### A table of point defects in crystals that contain gallium with their maximum shift of a host atom, outward shift of the neighbours, defect formation energy and maximum gap near the Fermi level

The table below lists the maximum shift of a host atom, outward shift of the neighbours, defect formation energy and maximum gap near the Fermi level of 14 point defects in crystals that contain gallium, as calculated with PBE+D3(BJ) in GPAW.

\begin{tabular}{lrrrrrr}
\hline
crystal & crystal structure & defect & max. shift of a host atom (Å) & mean outward shift of neighbours (Å) & defect formation energy (eV) & max. gap near the Fermi level (eV) \\
\hline
GaIn3Se4 & P3m1 & Ga vacancy, cell of 31 atoms & 1.181 & -0.54 & 2.27 & 0.238 \\
Ga8Se7S & P3m1 & Se vacancy (site 3 of 7), cell of 47 atoms & 0.389 & -0.39 & 2.77 & 0.451 \\
Ga3InSe2S2 & P3m1 & Se vacancy (site 1 of 2), cell of 31 atoms & 0.211 & -0.21 & 2.77 & 0.305 \\
GaTe & C2/m & Te vacancy (site 3 of 3), cell of 35 atoms & 0.703 & -0.18 & 1.76 & 0.560 \\
Ga2In2Se3S & P3m1 & Se vacancy (site 3 of 3), cell of 31 atoms & 0.151 & -0.15 & 3.02 & 0.241 \\
GaInS2 & R3m & Ga-on-In antisite, cell of 28 atoms & 0.153 & -0.15 & -0.36 & 0.973 \\
GaInSeS & P3m1 & Se vacancy (next to 3 Ga), cell of 31 atoms & 0.369 & -0.13 & 2.94 & 0.444 \\
Ga3InSe3S & P3m1 & S-on-Se antisite (site 1 of 3), cell of 32 atoms & 0.035 & -0.04 & -0.27 & 0.785 \\
GaIn3Se3S & P3m1 & S-on-Se antisite (site 3 of 3), cell of 32 atoms & 0.029 & -0.03 & -0.30 & 0.494 \\
Ga4SeS3 & P3m1 & Se-on-S antisite (site 1 of 3), cell of 32 atoms & 0.032 & 0.03 & 0.35 & 1.335 \\
Ga4TeSeS2 & P3m1 & Te-on-S antisite (site 1 of 2), cell of 32 atoms & 0.106 & 0.10 & 0.85 & 0.544 \\
Ga4TeSe2S & P3m1 & Te-on-S antisite, cell of 32 atoms & 0.107 & 0.11 & 0.76 & 0.509 \\
GaSe & R3m & Se-on-Ga antisite (site 2 of 2), cell of 28 atoms & 0.254 & 0.21 & 1.69 & 0.621 \\
Ga2SeS & P3m1 & Ga-on-Se antisite (site 4 of 4), cell of 48 atoms & 0.663 & 0.28 & 3.14 & 0.235 \\
\hline
\end{tabular}

- The highest defect formation energy in the table belongs to the Ga-on-Se antisite in Ga2SeS (3.14 eV), the lowest to the Ga-on-In antisite in GaInS2 (-0.36 eV).
- A larger maximum gap near the Fermi level is generally accompanied by a lower defect formation energy in this table.
- The tendency does not hold in every case. Compare the Se-on-Ga antisite in GaSe and the S-on-Se antisite in GaIn3Se3S: the former has the larger maximum gap near the Fermi level (0.621 eV against 0.494 eV), but its defect formation energy is higher (1.69 eV against -0.30 eV).
- Consider, too, the Se vacancy in GaInSeS and the Ga vacancy in GaIn3Se4. Here the Se vacancy in GaInSeS has the larger maximum gap near the Fermi level, 0.444 eV against 0.238 eV, while its defect formation energy of 2.94 eV is higher than that of the Ga vacancy in GaIn3Se4 (2.27 eV).

The defects are taken to be neutral, and their energies refer to atoms exchanged with the pure elements.